Calculated maximum zone-centre phonon frequency without LO shift, birefringence, density and minimum direct gap for crystals of space group P6_3/mmc

The table gives maximum zone-centre phonon frequency without LO shift, birefringence, density and minimum direct gap for 11 crystals of space group P6_3/mmc, calculated with PBE in Quantum ESPRESSO 7.5. Calculated with PBE, volumes usually exceed measured ones slightly, so densities are slightly underestimated.

| crystal | max. phonon at Γ, no LO shift (cm⁻¹) | birefringence, extraordinary less ordinary index | density (g/cm³) | minimum direct gap (eV) |
|---|---|---|---|---|
| CsMgCl3 | 361 | 0.0191 | 2.902 | 5.1 |
| RbF | 164 | 0.0183 | 3.048 | 4.9 |
| CsCaBr3 | 265 | 0.0276 | 3.435 | 4.2 |
| PbClF | 237 | -0.0007 | 6.601 | 3.6 |
| MgO | 522 | 0.0115 | 2.937 | 3.3 |
| CaS | 252 | 0.1556 | 2.118 | 3.1 |
| CsCdBr3 | 168 | 0.0747 | 4.315 | 2.9 |
| YAuO2 | 657 | -0.0820 | 7.829 | 2.8 |
| AlInO3 | 738 | -0.0554 | 5.620 | 2.5 |
| LiO | 795 | 0.3294 | 2.289 | 2.1 |
| LiAgF2 | 533 | -0.0876 | 5.506 | 2.0 |

At the ends of the maximum zone-centre phonon frequency without LO shift range stand RbF, with 164 cm⁻¹, and LiO, with 795 cm⁻¹. Broadly, minimum direct gap falls as maximum zone-centre phonon frequency without LO shift rises. An exception is CsMgCl3. Its maximum zone-centre phonon frequency without LO shift, 361 cm⁻¹, is higher than that of CsCdBr3, 168 cm⁻¹, but its minimum direct gap, 5.1 eV, is larger than the 2.9 eV of CsCdBr3. AlInO3 and LiAgF2 are also an exception: AlInO3 has the higher maximum zone-centre phonon frequency without LO shift (738 cm⁻¹ against 533 cm⁻¹), yet its minimum direct gap is larger (2.5 eV against 2.0 eV).